The table lists the formation energy, volume per atom and net spin moment per atom of 7 crystals of three elements. I calculated all values with PBEsol in GPAW.

```json
[
  {"crystal": "MnCoNi2", "structure": "C2/m", "formation energy (eV/atom)": 0.056, "volume per atom (Å³)": 10.8, "net moment per atom (μB)": 1.30},
  {"crystal": "MnFe6Ge", "structure": "P4/mmm", "formation energy (eV/atom)": -0.038, "volume per atom (Å³)": 11.1, "net moment per atom (μB)": 1.54},
  {"crystal": "AlCo2W", "structure": "Heusler", "formation energy (eV/atom)": -0.183, "volume per atom (Å³)": 12.4, "net moment per atom (μB)": 0.46},
  {"crystal": "YNi2Pt3", "structure": "Cmmm", "formation energy (eV/atom)": -0.599, "volume per atom (Å³)": 15.8, "net moment per atom (μB)": 0.03},
  {"crystal": "MnZnSe2", "structure": "C2/m", "formation energy (eV/atom)": -0.327, "volume per atom (Å³)": 18.6, "net moment per atom (μB)": 0.00},
  {"crystal": "ZrTiSe4", "structure": "P4/mmm", "formation energy (eV/atom)": -0.884, "volume per atom (Å³)": 21.7, "net moment per atom (μB)": 0.09},
  {"crystal": "Cs2CuCl4", "structure": "I4/mmm", "formation energy (eV/atom)": -1.442, "volume per atom (Å³)": 28.9, "net moment per atom (μB)": 0.08}
]
```

Of the crystals in the table, Cs2CuCl4 has the largest volume per atom, at 28.9 Å³, and MnCoNi2 has the smallest volume per atom, at 10.8 Å³. The formation energy and the volume per atom tend to move in opposite directions in this set. MnZnSe2 does not follow this: its formation energy is higher than that of YNi2Pt3 (−0.327 eV/atom against −0.599 eV/atom), yet its volume per atom is larger (18.6 Å³ against 15.8 Å³). The mean volume per atom is 13.5 Å³ for the 3 crystals that contain manganese and 19.7 Å³ for all other crystals in the table.